**Table: reflectance at 589 nm and Poisson's ratio for crystals that contain selenium**

For 6 crystals that contain selenium, the reflectance at 589 nm and Poisson's ratio were computed with PBEsol in GPAW 26.7.0. The table shows them.

```
crystal             reflectance at 589 nm (%)  Poisson's ratio
Mg3ZnSe4 (P-43m)                        21.13           0.3503
AlAgSe2 (I-42d)                         26.32           0.3689
ZnSe (rock salt)                        32.31           0.2941
MgPb2SeS2 (I4/mmm)                      44.28           0.3383
Ge4Te3Se (Pm)                           69.93           0.2063
Ge3Te2Se (I4/mmm)                       76.39           0.1949
```

The Poisson's ratio is highest for AlAgSe2 (0.3689) and lowest for Ge3Te2Se (0.1949). The reflectance at 589 nm and the Poisson's ratio mostly run opposite: where the reflectance at 589 nm is higher, the Poisson's ratio tends to be lower. Not every pair follows the tendency. AlAgSe2 has a higher reflectance at 589 nm than Mg3ZnSe4 (26.32 % against 21.13 %), yet its Poisson's ratio of 0.3689 is higher than the 0.3503 of Mg3ZnSe4.